The following table summarises calculated maximum atomic spin moment, mean nearest-neighbour distance, surface energy and density of states near the Fermi level for 10 films that contain iron, obtained with PBE in VASP 6.6.1.

```
crystal        crystal structure    film  max. spin moment of an atom (μB)  mean nearest-neighbour distance (Å)  surface energy (J/m²)  DOS within 0.2 eV of the Fermi level (states/eV per atom)
Fe4Co(001)                I4/mmm   7.1 Å                               2.9                                2.448                  2.594                                                      1.203
Fe2Co(001)                  Fmmm  12.1 Å                               2.7                                2.430                  2.444                                                      0.787
Fe2CoNi(110)              P4/mmm   6.2 Å                               2.9                                2.411                  1.950                                                      0.963
FeNi2Pt(110)                Pmmm   8.5 Å                               3.0                                2.514                  1.701                                                      1.102
FePd(11-20)                 R-3m   8.1 Å                               3.1                                2.560                  1.629                                                      0.888
FeCoPd(100)                 I4mm   5.6 Å                               3.0                                2.445                  1.615                                                      0.832
Fe2CoRh(001)                Cmcm   8.3 Å                               3.1                                2.455                  2.039                                                      0.792
FeRh(110)              CsCl type  12.8 Å                               3.2                                2.572                  1.896                                                      0.918
FePd3(111)            Cu3Au type   9.0 Å                               3.3                                2.639                  1.402                                                      0.886
ZnFeNiSn(110)               P4mm   8.6 Å                               2.7                                2.529                  0.594                                                      0.559
```

Among all entries, the largest mean nearest-neighbour distance is found for FePd3(111) and the smallest mean nearest-neighbour distance for Fe2CoNi(110), with values of 2.639 Å and 2.411 Å respectively. Sorting the crystals by mean nearest-neighbour distance reveals a general tendency for the maximum atomic spin moment to be larger where the mean nearest-neighbour distance is larger. A counterexample is provided by ZnFeNiSn(110), whose mean nearest-neighbour distance of 2.529 Å is larger than the 2.445 Å of FeCoPd(100), while its maximum atomic spin moment of 2.7 μB is smaller than that of FeCoPd(100), which is 3.0 μB.